Computed ionisation energy, electron affinity and minimum direct gap of films that contain tellurium

The ionisation energy, electron affinity and minimum direct gap shown here for 10 films that contain tellurium were obtained by calculation, with r2SCAN as the method and VASP as the program. The structures used here were not relaxed with the same method. They had been relaxed earlier with PBEsol.

```
crystal           crystal structure                    film  ionisation energy (eV)  electron affinity (eV)  minimum direct gap (eV)
IrSbTe(100)                  Pca2_1                   9.6 Å                     4.9                   4.647                     0.43
TeSe5(100)                       C2                   5.3 Å                     6.0                   5.411                     1.06
MgZnHg3Te5(100)                Imm2                   9.1 Å                     5.3                   3.984                     1.32
Mg3Te2S(11-20)                 P3m1                   4.4 Å                     6.0                   2.813                     3.20
ZnCd3Te4(010)                    Cm                   4.5 Å                     5.8                   2.958                     2.81
LiSbTe2(100)                P-42_1m                  14.6 Å                     5.0                   4.323                     0.88
ZrGeTe4(110)                 Cmc2_1                  11.5 Å                     4.9                   4.223                     0.76
ZnCd2Te2S(11-20)               P3m1                   8.6 Å                     5.6                   3.702                     1.94
TeS2(10-11)                       –  10 Å, S at the surface                     5.5                   5.093                     0.65
Sb4Te5Se(010)                  C2/m                   4.2 Å                     5.0                   3.599                     1.40
```

The largest minimum direct gap in the table belongs to Mg3Te2S(11-20), at 3.20 eV, and the smallest to IrSbTe(100), at 0.43 eV. If we compare the minimum direct gap with the electron affinity, the one generally rises as the other falls, though not in every case.

TeSe5(100) does not fit this tendency: its minimum direct gap is larger than that of IrSbTe(100) (1.06 eV against 0.43 eV), yet its electron affinity is larger (5.411 eV against 4.647 eV). Averaged over the 3 crystals that contain zinc, the minimum direct gap comes to 2.02 eV. For the remaining crystals the mean is 1.20 eV.